## A table of surface energy and mean nearest-neighbour distance for films that contain sulfur

The table lists surface energy and mean nearest-neighbour distance for 11 films that contain sulfur. All values were obtained from SevenNet-l3i5 calculations in SevenNet.

| crystal | crystal structure | film | surface energy (J/m²) | mean nearest-neighbour distance (Å) |
|---|---|---|---|---|
| Mg2SnS3(010) | Immm | 11.0 Å | 0.1 | 2.5867 |
| NiCuSe2S2(110) | P2/m | 11.6 Å | 0.1 | 2.2757 |
| Ba2S3(110) | I4_1md | 4.2 Å | 0.2 | 2.6611 |
| Sc2GeS4(100) | I-4m2 | 7.8 Å | 0.3 | 2.4771 |
| ZnSO4(100) | I-4 | 10.0 Å | 0.3 | 1.5611 |
| CrCuS2(11-20) | R3m | 5.2 Å | 0.5 | 2.2585 |
| LaCuSO(100) | P4/nmm | 3.9 Å | 0.6 | 2.2929 |
| Zr3Te2S(10-10) | R32 | 3.7 Å | 0.7 | 2.6858 |
| MnS2(001) | Pa-3 | 8.2 Å | 0.8 | 2.2968 |
| NaYS2(11-20) | R-3m | 7.9 Å | 0.8 | 2.6693 |
| LaSO(110) | Cmce | 5.4 Å | 0.8 | 2.1552 |

- Across the set, mean nearest-neighbour distance spans 1.5611 Å (ZnSO4(100)) to 2.6858 Å (Zr3Te2S(10-10)).
- Within this table, mean nearest-neighbour distance gives little indication of surface energy.
- The mean nearest-neighbour distance barely separates NiCuSe2S2(110) (2.2757 Å) from CrCuS2(11-20) (2.2585 Å), whereas the surface energy does (0.1 J/m² versus 0.5 J/m²).